**Sheets that contain sulfur: energy above the bulk and minimum direct gap**

This table gathers calculated energy above the bulk and minimum direct gap for 13 sheets that contain sulfur. The calculations were done in VASP with PBE+D3(BJ).

\begin{tabular}{lrrr}
\hline
crystal & form & energy above the bulk (J/m²) & minimum direct gap (eV) \\
\hline
ZrHf4S10 & 2 layers & 0.42 & 1.1 \\
Zr2TiSe3S3 & 2 layers & 0.47 & 0.6 \\
HfPt2S6 & 2 layers & 0.45 & 1.3 \\
TaReS4 & 3 layers & 0.58 & 1.4 \\
Bi2Se2S & 2 layers & 0.40 & 0.6 \\
W4MoS10 & 2 layers & 0.57 & 1.6 \\
ZrHfSeS3 & 2 layers & 0.42 & 0.8 \\
GeSn3Se7S & single layer & 0.36 & 0.5 \\
In2Se2S & 2 layers & 0.32 & 0.8 \\
Bi2Sb2Te2Se3S & single layer & 0.40 & 1.3 \\
NbBiSe2S2 & 2 layers & 0.43 & 0.3 \\
ZrSn3S8 & 2 layers & 0.35 & 1.2 \\
Ga2In2Se3S & single layer & 0.30 & 1.9 \\
\hline
\end{tabular}

The minimum direct gap spans from 0.3 eV for NbBiSe2S2 to 1.9 eV for Ga2In2Se3S. In this table the energy above the bulk and the minimum direct gap are not related in any clear way. If we split the table, the 8 crystals that contain selenium come to a mean minimum direct gap of 0.8 eV, compared with 1.3 eV for the others.